SevenNet 0.13.0 calculations with SevenNet-l3i5 gave the Young's modulus, longitudinal speed of sound, transverse speed of sound and elastic constant C13 of the 9 elemental crystals set out in the table.

| crystal | Young's modulus (GPa) | longitudinal speed of sound (km/s) | transverse speed of sound (km/s) | C13 (GPa) |
|---|---|---|---|---|
| Al (hcp) | 48 | 5.986 | 2.521 | 58.23 |
| Be (hcp) | 161 | 10.740 | 5.730 | 76.99 |
| Pd (hcp) | 134 | 4.484 | 2.076 | 110.02 |
| Ti (hcp) | 49 | 5.547 | 1.928 | 107.44 |
| Y (hcp) | 38 | 3.621 | 1.779 | 32.88 |
| Sc (hcp) | 83 | 5.801 | 3.301 | 40.14 |
| Sn (I4/mmm) | 8 | 2.637 | 0.638 | 43.06 |
| Te (P3_121) | 17 | 2.372 | 1.017 | 25.58 |
| Tc (hcp) | 153 | 5.716 | 2.203 | 243.95 |

For elastic constant C13, the extremes are Tc at 243.95 GPa and Te at 25.58 GPa, the former being the highest and the latter the lowest in the set. Young's modulus and elastic constant C13 broadly go together here: a higher Young's modulus usually comes with a higher elastic constant C13. Be goes against this: its Young's modulus is higher than that of Pd (161 GPa against 134 GPa), yet its elastic constant C13 is lower (76.99 GPa against 110.02 GPa).